Below are the band gaps of 6 crystals with the zinc-blende structure. None of these numbers are measured. They come from revPBE calculations done in FLEUR. The atomic positions and cell shapes were taken from a prior r2SCAN relaxation. The mean atomic mass is listed for reference. It is fixed by the formula rather than computed. Band gaps calculated with revPBE are usually smaller than measured ones.

| crystal | band gap (eV) | mean atomic mass (u) |
|---|---|---|
| InP | 0.7 | 72.9 |
| CdTe | 0.8 | 120.0 |
| InAs | 0.0 | 94.9 |
| InSb | 0.0 | 118.3 |
| CuBr | 0.6 | 71.7 |
| CuI | 1.3 | 95.2 |

Among the crystals, 3 contain indium. Their average band gap is 0.2 eV, against 0.9 eV for the rest of the table. For these crystals, knowing the band gap does not help much in guessing the mean atomic mass.